This brief covers 16 crystals of space group P-4m2. The Grüneisen parameter, maximum zone-centre phonon frequency without LO shift and Young's modulus in the table come from my PET-OMAD-S calculations in UPET.

| crystal | Grüneisen parameter at 300 K | max. phonon at Γ, no LO shift (cm⁻¹) | Young's modulus (GPa) |
|---|---|---|---|
| Al3InP4 | 0.460 | 448 | 96.88 |
| GaIn3N4 | 0.823 | 600 | 151.68 |
| MgHgS2 | 0.310 | 346 | 43.86 |
| Ga3AlAs4 | 0.668 | 368 | 92.81 |
| Ga3InAs4 | 0.654 | 256 | 81.14 |
| Al4AsP3 | 0.452 | 453 | 104.46 |
| SiGe2Pb | 0.816 | 346 | 63.83 |
| SiGe3 | 0.529 | 385 | 106.50 |
| ZnCd3S4 | 0.581 | 300 | 54.19 |
| AlIn3As4 | 0.731 | 337 | 67.13 |
| B2PN | 0.826 | 910 | 440.04 |
| ZnCd3Te4 | 0.585 | 178 | 41.67 |
| Cd4Se3S | 0.387 | 255 | 41.09 |
| GaBN2 | 0.990 | 920 | 415.64 |
| TiAlN2 | 0.701 | 652 | 210.65 |
| Si7Ge | 0.360 | 496 | 123.99 |

The Young's modulus is highest for B2PN and lowest for Cd4Se3S, at 440.04 GPa and 41.09 GPa respectively. As a rule, the Young's modulus is higher where the maximum zone-centre phonon frequency without LO shift is higher, with some exceptions. Compare MgHgS2 with Ga3InAs4: MgHgS2 has the higher maximum zone-centre phonon frequency without LO shift (346 cm⁻¹ versus 256 cm⁻¹), but a Young's modulus (43.86 GPa) that is lower than that of Ga3InAs4 (81.14 GPa). Averaged over the 4 crystals that contain nitrogen, the Young's modulus is 304.50 GPa, against 76.46 GPa for the rest.